I calculated the formation energies of 14 crystals that contain tungsten with PBE, running CP2K, and set out the values in the table below. The mean atomic mass is derived from the formula of each crystal and not from the calculations.

```
crystal     structure  formation energy (eV/atom)  mean atomic mass (u)
Rh3W         P6_3/mmc                      -0.269                 123.1
NbWSi4         P4/mmm                      -0.418                  64.8
Zr3Hf3WN7        I4mm                      -1.571                  77.9
Zr3W2Si3     P6_3/mcm                      -0.645                  90.7
Co3WSi8          Cmmm                      -0.152                  48.8
Cr2W2PN3         P3m1                      -0.279                  68.1
Ta3W3B2P2        Amm2                      -0.400                 117.8
TaW          I4_1/amd                      -0.054                 182.4
CoW3Si6Ge2       C2/m                      -0.122                  77.0
CrWO6            P4/n                      -1.791                  41.5
WO3            P4/ncc                      -2.238                  58.0
Ti3Al4W9           C2                      -0.104                 119.1
InCuW2O8         C2/c                      -1.832                  56.2
WMo              Ama2                       0.091                 139.9
```

Of the crystals in the table, WMo has the highest formation energy, 0.091 eV/atom, and WO3 the lowest, -2.238 eV/atom. I find that formation energy and mean atomic mass tend to rise together: where the formation energy is higher, the mean atomic mass is usually higher as well. Consider Co3WSi8 and Zr3Hf3WN7. The formation energy is -0.152 eV/atom for Co3WSi8 and -1.571 eV/atom for Zr3Hf3WN7, so Co3WSi8 has the higher formation energy. Its mean atomic mass, however, is lower: 48.8 u, as against 77.9 u. Cr2W2PN3 and Zr3W2Si3 also run against the tendency: the formation energy is -0.279 eV/atom for Cr2W2PN3 and -0.645 eV/atom for Zr3W2Si3, yet the mean atomic mass is 68.1 u for Cr2W2PN3 and 90.7 u for Zr3W2Si3, so the mean atomic mass of Cr2W2PN3 is lower. Averaged over the 3 crystals that contain oxygen, the formation energy is -1.954 eV/atom. For the remaining crystals the mean is -0.357 eV/atom.